## Crystals of space group R-3m, with net spin moments per atom

This table holds calculated net spin moments per atom for 7 crystals of space group R-3m. The method is PBEsol, and the program is SIESTA 5.4.2. Before these calculations, the structures had been relaxed with r2SCAN. Unlike the other columns, the mean atomic mass is taken from the formula alone.

```
crystal	mean atomic mass (u)	net moment per atom (μB)
Li2Mn3GaO8	26.9	0.6
TaV2Co6Ni3	67.7	0.2
HfFe3	86.5	1.5
VCo2Ni	56.9	0.2
HfCo3	88.8	0.7
TaCo2Ni	89.4	0.1
NiCuO2	38.6	0.2
```

Between the mean atomic mass and the net spin moment per atom there is no clear pattern here. Same mean atomic mass within a small margin, 88.8 u for HfCo3 and 89.4 u for TaCo2Ni, but a clear gap in net spin moment per atom: 0.7 μB and 0.1 μB.